### Table of mean nearest-neighbour distance, density of states near the Fermi level, density and formation energy for crystals that contain titanium

The following values of mean nearest-neighbour distance, density of states near the Fermi level, density and formation energy were obtained from r2SCAN+rVV10 calculations in VASP for 10 crystals that contain titanium.

```
crystal	structure	mean nearest-neighbour distance (Å)	DOS within 0.2 eV of the Fermi level (states/eV per atom)	density (g/cm³)	formation energy (eV/atom)
TiIr7	Fm-3m	2.721	0.583	20.312	-0.409
TiRh7	Fm-3m	2.690	0.828	11.587	-0.353
TiCu4Ru	F-43m	2.495	0.980	8.998	-0.040
TiMo3	Fm-3m	2.722	0.777	8.977	-0.108
Ba2TiTaO6	Fm-3m	2.186	0.229	7.530	-3.442
Ti3Ru	Cmcm	2.639	0.890	6.556	-0.391
TiVGe	P4/nmm	2.571	0.526	6.360	-0.641
TiAs	rock salt	2.583	0.754	5.918	-0.982
NaTiO3	P4mm	1.954	0.602	3.087	-2.420
LiTiO3	P4mm	1.918	0.478	2.975	-2.473
```

The density of states near the Fermi level is highest for TiCu4Ru, at 0.980 states/eV per atom, and lowest for Ba2TiTaO6, at 0.229 states/eV per atom. The table shows a tendency for the density of states near the Fermi level to be higher in crystals whose formation energy is higher. One exception concerns TiIr7 and TiAs. The formation energy is higher for TiIr7 (−0.409 eV/atom) than for TiAs (−0.982 eV/atom), while the density of states near the Fermi level of TiIr7, at 0.583 states/eV per atom, is lower than that of TiAs, at 0.754 states/eV per atom.